**Calculated work function, maximum atomic spin moment and surface energy for films with (111) faces**

Values of work function, maximum atomic spin moment and surface energy for 11 films with (111) faces follow. They were calculated with PBE in VASP.

```
crystal,crystal structure,film,work function (eV),max. spin moment of an atom (μB),surface energy (J/m²)
VPt3(111),Cu3Au type,9.1 Å,5.23,1.171,1.7
Ni3Pt(111),Cu3Au type,6.3 Å,5.15,0.812,1.8
Ni(111),fcc,16.2 Å,5.03,0.677,1.9
Co3W(111),Cu3Au type,4.1 Å,5.01,0.788,2.5
Co(111),fcc,18.3 Å,4.99,1.730,2.1
CoPd3(111),Cu3Au type,8.9 Å,4.98,2.143,1.4
Fe3Ni(111),Cu3Au type,8.3 Å,4.79,2.740,2.1
Fe3Pt(111),Cu3Au type,4.3 Å,4.76,2.899,1.9
MnNi3(111),Cu3Au type,4.1 Å,4.70,3.674,2.0
MnZn3(111),Cu3Au type,4.4 Å,4.29,3.422,0.9
Fe(111),bcc,5.7 Å,3.94,2.892,2.7
```

- At 5.23 eV, the work function of VPt3(111) is the largest work function in the table. At 3.94 eV, that of Fe(111) is the smallest work function.
- Where the maximum atomic spin moment is larger, the work function is mostly smaller.
- Compared with Ni(111), VPt3(111) has the larger maximum atomic spin moment (1.171 μB against 0.677 μB), yet its work function of 5.23 eV is larger than the 5.03 eV of Ni(111).
- The mean work function is 4.50 eV among the 3 crystals that contain iron and 4.92 eV among the others.